This table contains the band gap, formation energy and volume per atom of 14 crystals that contain zinc. All values were obtained from calculations with PBEsol in SIESTA 5.4.2.

```
crystal	structure	band gap (eV)	formation energy (eV/atom)	volume per atom (Å³)
Ba2ZnBiAs	Ima2	0.5	-0.8792	33.1
ZnCdNiO3	Imm2	0.0	-0.9932	12.8
ZnCdCl4	I-4	3.5	-1.1174	27.4
K4ZnAs2	R-3m	0.8	-0.4594	35.6
Zn4CdSe5	R3m	1.0	-0.5538	23.3
Mg3ZnSi2O8	R-3m	3.6	-2.7400	9.6
Zn2CdO3	P6_3mc	0.2	-1.3250	13.2
ZnHg2PbTe4	Pmm2	0.4	-0.1376	36.3
Mg3ZnCd2Se3S3	Cm	1.7	-0.9676	24.7
ZnCo2Ni	P4/mmm	0.0	-0.0122	10.9
BaZn3Pb2O6	C2	2.2	-1.5671	15.9
Ca2ZnWO6	I4/m	2.9	-2.6314	11.7
ZnPt6Sn	P4/mmm	0.0	-0.3883	15.4
BaSrZnWO6	F-43m	3.0	-2.6796	12.9
```

As a general tendency, rather than a rule, the crystals with a higher formation energy are those with a smaller band gap. K4ZnAs2 departs from this tendency: its formation energy is higher than that of ZnCdNiO3 (-0.4594 eV/atom against -0.9932 eV/atom), yet its band gap is larger (0.8 eV against 0.0 eV). The formation energy ranges from -2.7400 eV/atom for Mg3ZnSi2O8 to -0.0122 eV/atom for ZnCo2Ni.

Band gaps calculated with PBEsol are usually smaller than measured values. The present calculations say nothing about whether each crystal can be synthesised, and certain of them exist only on paper.